**Table of extinction coefficient at 193 nm and minimum direct gap for crystals that contain magnesium**

The table lists the calculated extinction coefficient at 193 nm and minimum direct gap of 8 crystals that contain magnesium, obtained with PBEsol in GPAW 26.7.0.

| crystal | extinction coefficient at 193 nm | minimum direct gap (eV) |
|---|---|---|
| MgSiO3 (R-3) | 0.1 | 6.2 |
| MgSiO3 (Cmcm) | 0.2 | 4.9 |
| Mg4ZnHgO6 (P-3m1) | 0.7 | 1.2 |
| Mg2C3 (Pnnm) | 0.8 | 2.6 |
| Mg3BN3 (P4/mmm) | 1.0 | 0.4 |
| MgSe (zinc blende) | 1.5 | 2.5 |
| MgPb2SeS2 (I4/mmm) | 1.8 | 1.0 |
| MgSiP2 (I-42d) | 2.6 | 1.1 |

The crystals with a higher extinction coefficient at 193 nm mostly have a smaller minimum direct gap. MgSiP2 runs against this tendency: its extinction coefficient at 193 nm is higher than that of Mg3BN3 (2.6 vs. 1.0), but its minimum direct gap is larger (1.1 eV vs. 0.4 eV).